The following table covers 7 films with (110) faces. It shows their calculated minimum direct gap, electron affinity, surface energy and mean nearest-neighbour distance, obtained with r2SCAN+rVV10 in the unnamed plane-wave code.

\begin{tabular}{lrrrrrr}
\hline
crystal & crystal structure & film & minimum direct gap (eV) & electron affinity (eV) & surface energy (J/m²) & mean nearest-neighbour distance (Å) \\
\hline
InAgS2(110) & Pna2\_1 & 10.6 Å & 1.1 & 4.918 & 0.66 & 2.42 \\
TiO2(110) & Pbcn & 3.5 Å & 3.7 & 4.356 & 1.00 & 1.79 \\
Y2Si2O7(110) & C2/m & 16.1 Å & 4.8 & 1.757 & 1.28 & 1.73 \\
PbTe(110) & rock salt & 13.5 Å & 1.1 & 3.887 & 0.44 & 3.07 \\
YTaO4(110) & C2/c & 9.5 Å & 4.5 & 1.093 & 1.45 & 1.95 \\
ScInN2(110) & P4/mmm & 11.4 Å & 1.0 & 3.516 & 1.34 & 2.24 \\
LuVO4(110) & I4\_1/amd & 5.0 Å & 3.4 & 4.495 & 1.10 & 1.79 \\
\hline
\end{tabular}

Y2Si2O7(110) has the largest minimum direct gap in the table, 4.8 eV. At the other end, ScInN2(110) has the smallest minimum direct gap, 1.0 eV. Compare the columns for mean nearest-neighbour distance and minimum direct gap. Where the mean nearest-neighbour distance is larger, the minimum direct gap is mostly smaller. The tendency does not hold everywhere. Take PbTe(110) and ScInN2(110). The mean nearest-neighbour distance of PbTe(110) is 3.07 Å and that of ScInN2(110) is 2.24 Å, so PbTe(110) has the larger mean nearest-neighbour distance. Even so, the minimum direct gap of PbTe(110) is larger than that of ScInN2(110), 1.1 eV compared with 1.0 eV. For the minimum direct gap, a mean of 4.1 eV holds for the 4 crystals that contain oxygen, and a mean of 1.1 eV for the others.